Calculated shear modulus and c-axis phonon-limited resistivity at 300 K of crystals that contain carbon

The table below lists the shear modulus and c-axis phonon-limited resistivity at 300 K of 8 crystals that contain carbon, all calculated with PBEsol in the unnamed code.

| crystal | structure | shear modulus (GPa) | c-axis phonon-limited resistivity at 300 K (μΩ cm) |
|---|---|---|---|
| V2CN | P-6m2 | 107.01 | 7 |
| ZrTiC2 | P4/nmm | 173.32 | 20 |
| TaNb2MoC2 | P3m1 | 126.43 | 22 |
| Ti2VC3 | P-3m1 | 209.92 | 24 |
| Zr2HfC | P6_3/mmc | 77.20 | 27 |
| TiAlMo2C2 | P6_3/mmc | 139.70 | 84 |
| TaMoCO | P3m1 | 102.18 | 183 |
| HfMoCN | P3m1 | 178.10 | 265 |

- Whatever the shear modulus, the c-axis phonon-limited resistivity at 300 K seems to go its own way in this table.
- Ti2VC3 has the highest shear modulus in the table, at 209.92 GPa, and Zr2HfC the lowest, at 77.20 GPa.
- Averaged over the 3 crystals that contain titanium, the shear modulus is 174.31 GPa. Averaged over all the others, it is 118.18 GPa.